# Calculation results for crystals of the Cu3Au type that contain lead, formation energy, lattice parameter a and density

GPAW was used with PBEsol to calculate the formation energy, lattice parameter a and density of 8 crystals of the Cu3Au type that contain lead. The table gives the results. Unlike the other columns, the mean atomic mass is fixed by the formula. It was not calculated.

| crystal | formation energy (eV/atom) | mean atomic mass (u) | a (Å) | density (g/cm³) |
|---|---|---|---|---|
| Ir3Pb | 0.469 | 196.0 | 3.993 | 20.443 |
| Zn3Pb | 0.233 | 100.8 | 4.222 | 8.898 |
| ZnPb3 | 0.146 | 171.7 | 4.746 | 10.670 |
| Nb3Pb | 0.125 | 121.5 | 4.204 | 10.857 |
| MgPb3 | -0.036 | 161.5 | 4.807 | 9.656 |
| NaPb3 | -0.138 | 161.1 | 4.841 | 9.435 |
| YPb3 | -0.368 | 177.6 | 4.797 | 10.688 |
| LaPb3 | -0.506 | 190.1 | 4.874 | 10.905 |

The density ranges from 8.898 g/cm³ for Zn3Pb to 20.443 g/cm³ for Ir3Pb. In most pairs of crystals, the one with the higher density also has the higher mean atomic mass.

Nb3Pb is an exception. Its density is higher than that of ZnPb3, 10.857 g/cm³ against 10.670 g/cm³. Yet its mean atomic mass is lower, 121.5 u against 171.7 u. The density follows from two numbers. One is the mean atomic mass in u. The other is the volume per atom in Å³. Their ratio times 1.6605 is the density in g/cm³. With 10.857 g/cm³ and 10.905 g/cm³, the density of Nb3Pb and LaPb3 is nearly the same. The mean atomic mass of Nb3Pb is 121.5 u, that of LaPb3 is 190.1 u.